**Effective electron mass, effective hole mass and band gap of crystals that contain silver, calculated values**

The table below gives the effective electron mass, effective hole mass and band gap of 7 crystals that contain silver, as calculated with LDA in PySCF. Structural relaxation preceded these calculations and was carried out with PBEsol.

```
crystal,structure,electron mass (mₑ),hole mass (mₑ),band gap (eV)
InAgI2,I4/mcm,0.353,0.4,0.369
InTlAg2I4,I422,0.363,0.4,0.689
Cs2AgSbCl6,Fm-3m,0.338,0.3,0.971
Cs2AgBiCl6,Fm-3m,0.352,0.4,1.365
Cs2AgAsCl6,Fm-3m,0.324,0.4,0.916
Cs2AgPCl6,Fm-3m,0.306,0.3,0.598
Cs2LaAgCl6,Fm-3m,0.376,0.8,3.312
```

A tendency is apparent: the effective hole mass is mostly larger in those crystals where the effective electron mass is larger. Compare Cs2AgSbCl6 and Cs2AgAsCl6: the effective electron mass is larger for Cs2AgSbCl6 (0.338 mₑ against 0.324 mₑ), whereas the effective hole mass of Cs2AgSbCl6 is smaller (0.3 mₑ against 0.4 mₑ). This does not follow the tendency. The effective electron mass increases at every step of the series Cs2AgPCl6 0.306 mₑ, Cs2AgAsCl6 0.324 mₑ, Cs2AgSbCl6 0.338 mₑ, Cs2AgBiCl6 0.352 mₑ, in which a single element is replaced by the next one down its group.